What follows is a table of Poisson's ratio and elastic constant C11 for 8 crystals of three elements, computed with SevenNet-l3i5 in SevenNet.

| crystal | structure | Poisson's ratio | C11 (GPa) |
|---|---|---|---|
| GaAlN2 | P4/mmm | 0.288 | 485.6 |
| HfSi7C8 | P3m1 | 0.309 | 350.9 |
| VCo3N | Pm-3m | 0.367 | 297.4 |
| CaZn5O6 | P-4m2 | 0.409 | 186.2 |
| Al4CuAg | P4/mmm | 0.357 | 137.5 |
| MgScCu2 | Heusler | 0.354 | 133.7 |
| CoCu3Sn4 | P-3m1 | 0.412 | 105.2 |
| Zn2PCl | P-6m2 | 0.384 | 66.9 |

The elastic constant C11 and the Poisson's ratio mostly move in opposite directions here, with a higher elastic constant C11 usually meaning a lower Poisson's ratio. The tendency does not hold for VCo3N and MgScCu2. Although VCo3N has a higher elastic constant C11 (297.4 GPa against 133.7 GPa), its Poisson's ratio (0.367) is higher than that of MgScCu2 (0.354). The Poisson's ratio ranges from 0.288 for GaAlN2 up to 0.412 for CoCu3Sn4.